Calculations with r2SCAN in the unnamed plane-wave code gave the Fermi velocity, Drude plasma energy, maximum zone-centre phonon frequency without LO shift and minimum optical phonon frequency for 11 crystals of two elements, which are tabulated below.

\begin{tabular}{lrrrr}
\hline
crystal & mean Fermi velocity (×10⁵ m/s) & Drude plasma energy (eV) & max. phonon at Γ, no LO shift (cm⁻¹) & min. optical phonon at Γ (cm⁻¹) \\
\hline
AgPt (WC type) & 9.2 & 7.18 & 177 & 60 \\
InAg (WC type) & 12.2 & 7.57 & 151 & 72 \\
TaPt2 (I4/mmm) & 5.5 & 4.67 & 179 & 108 \\
TaN (NiAs type) & 5.0 & 4.85 & 683 & 121 \\
HfZn3 (Fm-3m) & 6.2 & 4.65 & 188 & 132 \\
HfRh3 (Cu3Au type) & 4.7 & 6.13 & 208 & 132 \\
In2Rh (antifluorite) & 8.9 & 7.26 & 164 & 142 \\
AgMo3 (Cu3Au type) & 6.9 & 6.75 & 237 & 158 \\
TiMo (Cmmm) & 4.6 & 6.96 & 236 & 169 \\
TiAl3 (I4/mmm) & 5.0 & 4.38 & 361 & 206 \\
Al2Pt (antifluorite) & 10.4 & 8.15 & 297 & 238 \\
\hline
\end{tabular}

The extremes of the Drude plasma energy were 8.15 eV for Al2Pt and 4.38 eV for TiAl3. In general, a higher Drude plasma energy went together with a higher Fermi velocity, although not in every case. Against this tendency, the Drude plasma energy of TiMo (6.96 eV) exceeded that of HfZn3 (4.65 eV), while the Fermi velocity of TiMo, at 4.6 ×10⁵ m/s, was lower than that of HfZn3, at 6.2 ×10⁵ m/s. Averaged over the 3 crystals that contain silver, the Drude plasma energy was 7.17 eV. The remaining crystals averaged 5.88 eV.